**Films with (110) faces: computed minimum direct gap, electron affinity and ionisation energy**

We look at 10 films with (110) faces in this table. The minimum direct gap, electron affinity and ionisation energy were calculated with PBEsol, using SIESTA 5.4.2.

```
crystal         crystal structure                     film  minimum direct gap (eV)  electron affinity (eV)  ionisation energy (eV)
BiVO4(110)               I4_1/amd                   10.3 Å                     2.43                   5.122                     7.5
Cs2NaScI6(110)              Fm-3m                   16.8 Å                     2.10                   3.410                     5.5
ZnTe(110)             zinc blende                   15.0 Å                     1.85                   3.350                     5.2
ZnO(110)              zinc blende                    4.8 Å                     1.78                   3.875                     5.7
SiC(110)              zinc blende         12.3 Å, H-capped                     1.70                   3.366                     5.0
ScN(110)                rock salt                    9.6 Å                     0.70                   2.691                     3.0
MgZnTe2(110)                    –  11 Å, Te at the surface                     2.29                   3.247                     5.5
Cs2PtH6(110)                Fm-3m                    9.4 Å                     3.88                   1.222                     5.1
CdPdO2(110)                  Pmna                    5.3 Å                     0.77                   4.449                     5.1
MgTe2(110)                   Pa-3                    7.4 Å                     0.86                   3.840                     4.7
```

Of all crystals here, BiVO4(110) has the highest ionisation energy: 7.5 eV. ScN(110) has the lowest ionisation energy: 3.0 eV. Crystals with a higher ionisation energy tend to have a larger minimum direct gap as well. ZnO(110) and Cs2PtH6(110) break the pattern. ZnO(110) has the higher ionisation energy, at 5.7 eV against 5.1 eV. Its minimum direct gap, 1.78 eV, is smaller than the 3.88 eV of Cs2PtH6(110). A similar ionisation energy does not mean a similar minimum direct gap. SiC(110) and Cs2PtH6(110) show this: 5.0 eV and 5.1 eV for the ionisation energy, but 1.70 eV and 3.88 eV for the minimum direct gap. The mean ionisation energy is 6.1 eV for the 3 crystals that contain oxygen. It is 4.9 eV for all the others.